Here 6 crystals of three elements appear with their formation energy, net spin moment per atom and degree of spin polarisation near the Fermi level, each computed with PBEsol using VASP.

| crystal | formation energy (eV/atom) | net moment per atom (μB) | degree of spin polarisation (%) |
|---|---|---|---|
| MgFeO2 (R-3m) | −1.86 | 1.0 | 100.0 |
| Sm2CuS4 (I4/mmm) | −1.32 | 1.5 | 89.5 |
| TaCrN2 (P-6m2) | −0.88 | 0.2 | 58.0 |
| Al5Co4Au (Cm) | −0.36 | 0.1 | 23.7 |
| MnCoS2 (P-3m1) | −0.52 | 0.6 | 12.0 |
| YCrGe2 (Cmcm) | −0.32 | 0.7 | 4.3 |

Of all entries, YCrGe2 reaches the highest formation energy (−0.32 eV/atom), while MgFeO2 stays at the lowest (−1.86 eV/atom). A higher degree of spin polarisation near the Fermi level tends to go with a lower formation energy. Compare Al5Co4Au with MnCoS2: Al5Co4Au has the higher degree of spin polarisation near the Fermi level (23.7 % versus 12.0 %) but the higher formation energy (−0.36 eV/atom versus −0.52 eV/atom).